**Transverse speed of sound, elastic constant C12 and shear modulus for a set of crystals that contain barium**

Listed below are 14 crystals that contain barium with their transverse speed of sound, elastic constant C12 and shear modulus. These are calculated values, obtained with SevenNet-l3i5 in SevenNet.

```
crystal              structure  transverse speed of sound (km/s)  C12 (GPa)  shear modulus (GPa)
BaZrAl2O6               P4/mmm                             4.258        161                  106
BaTaNO2                   P4mm                             3.089        107                   80
BaTiO3        cubic perovskite                             4.088        107                   99
Ba3Ti2TaO9              P4/mmm                             3.543         99                   85
Ba3Zr2Nb2O12              R-3m                             4.017         97                   91
Ba3HfTi2O9               P-3m1                             3.781         96                   96
BaHf2PbO6               P4/mmm                             3.102         88                   87
BaCaSn2O6               P4/mmm                             3.664         86                   81
Ba2AlSbO6               P4/mmm                             3.903         85                   99
Ba2GaSbO6               P4/mmm                             3.538         78                   84
BaSrZr2O6               P4/mmm                             3.937         77                   86
BaSrTi2O6                  R3m                             2.724         74                   40
BaCa4Si3                P4/mmm                             2.686         27                   19
BaSrNF                     R3m                             2.298         26                   26
```

The shear modulus and the elastic constant C12 tend to rise together: crystals with a higher shear modulus mostly show a higher elastic constant C12. For Ba2AlSbO6 and BaTaNO2 the tendency is reversed. The shear modulus is 99 GPa for Ba2AlSbO6 and 80 GPa for BaTaNO2, while the elastic constant C12 is 85 GPa and 107 GPa, so that the elastic constant C12 of Ba2AlSbO6 is lower despite its higher shear modulus.